The table lists the volume per atom and Drude plasma energy of 6 crystals with the cubic Laves structure that contain platinum, calculated with PBEsol in the unnamed plane-wave code.

<table>
<tr><th>crystal</th><th>volume per atom (Å³)</th><th>Drude plasma energy (eV)</th></tr>
<tr><td>SrPt2</td><td>19.4</td><td>4.558</td></tr>
<tr><td>LaPt2</td><td>19.4</td><td>3.021</td></tr>
<tr><td>CaPt2</td><td>18.3</td><td>4.813</td></tr>
<tr><td>YPt2</td><td>18.3</td><td>3.711</td></tr>
<tr><td>LiPt2</td><td>16.5</td><td>5.588</td></tr>
<tr><td>Cu2Pt</td><td>12.4</td><td>6.319</td></tr>
</table>

The highest Drude plasma energy in the table is that of Cu2Pt, 6.319 eV, and the lowest is that of LaPt2, 3.021 eV. Crystals with a larger volume per atom mostly have a lower Drude plasma energy. The trend is broken by SrPt2 and YPt2. With 19.4 Å³, SrPt2 has a larger volume per atom than YPt2 with 18.3 Å³, but the Drude plasma energy of SrPt2 (4.558 eV) is higher than that of YPt2 (3.711 eV).